Each row is one of 9 crystals of space group P-6m2 that contain selenium. The columns hold band gap and volume per atom. The values come from optB86b-vdW calculations run in VASP 6.6.1.

| crystal | band gap (eV) | volume per atom (Å³) |
|---|---|---|
| InSe | 0.2 | 29.700 |
| YHSe | 1.6 | 16.409 |
| Y2Te2Se | 0.6 | 35.253 |
| TaWTe2Se2 | 0.0 | 23.625 |
| Cd2TeSe | 0.0 | 25.863 |
| GaInSe2 | 0.4 | 27.327 |
| WMoSe2S2 | 0.6 | 19.171 |
| NbWSe4 | 0.0 | 21.297 |
| NbFeSe2S2 | 0.0 | 18.829 |

- The volume per atom ranges from 16.409 Å³ for YHSe to 35.253 Å³ for Y2Te2Se.
- No clear trend links volume per atom and band gap in these data.
- For the 3 crystals that contain tellurium, the volume per atom averages 28.247 Å³. For all others it averages 22.122 Å³.

The data do not establish that all of these crystals can be made. A number of them have only been calculated.